For 6 crystals that contain phosphorus, the band gaps were calculated with revPBE using SIESTA 5.4.2. The results are collected in the following table. The crystal structures used in these calculations had previously been relaxed with r2SCAN. Unlike the other columns, the mean atomic mass is derived from the formula alone and was not calculated.

```
crystal     structure  mean atomic mass (u)  band gap (eV)
Na3PN2O6         Imm2                    19           2.37
Si5Ge7P16          P1                    41           0.39
Y4P2Te3         P-43m                    89           0.35
TaNb3As2P2         Cm                    84           0.00
TaP2           P6/mmm                    81           0.00
In3Sb2P        I4/mmm                   103           0.00
```

As a rule, the crystals whose mean atomic mass is higher are those whose band gap is smaller. The tendency is not without exceptions. One departure from the trend concerns Y4P2Te3 and TaP2. With a mean atomic mass of 89 u, Y4P2Te3 lies above TaP2 at 81 u, but its band gap, 0.35 eV, is larger than that of TaP2, 0.00 eV.

Calculations with revPBE commonly underestimate band gaps relative to measurement.